## Survey of band gaps in crystals that contain tantalum

The table lists the band gaps of 9 crystals that contain tantalum, calculated with PBE in GPAW with local orbitals. All structures had been relaxed with PBEsol before these calculations. Mean atomic mass is determined by the formula and was not calculated.

```
crystal     structure  band gap (eV)  mean atomic mass (u)
LiTaO3            R3c            3.6                    47
TaCu3SeS3         R3m            1.8                    68
TaCu3Se2S2       Cmm2            1.7                    74
TaCu3Se3S         R3m            1.6                    80
TaPb2AsO6        Amm2            0.8                    77
TaNbSb2          Imm2            0.0                   129
TaAs        NiAs type            0.0                   128
TiTaNb2Co4       Amm2            0.0                    81
TaVS5            I4mm            0.0                    56
```

A larger band gap generally goes with a lower mean atomic mass. An exception is TaCu3Se3S. With a larger band gap than TaVS5 (1.6 eV and 0.0 eV), it has the higher mean atomic mass (80 u and 56 u).

Calculations with PBE typically give band gaps smaller than those measured.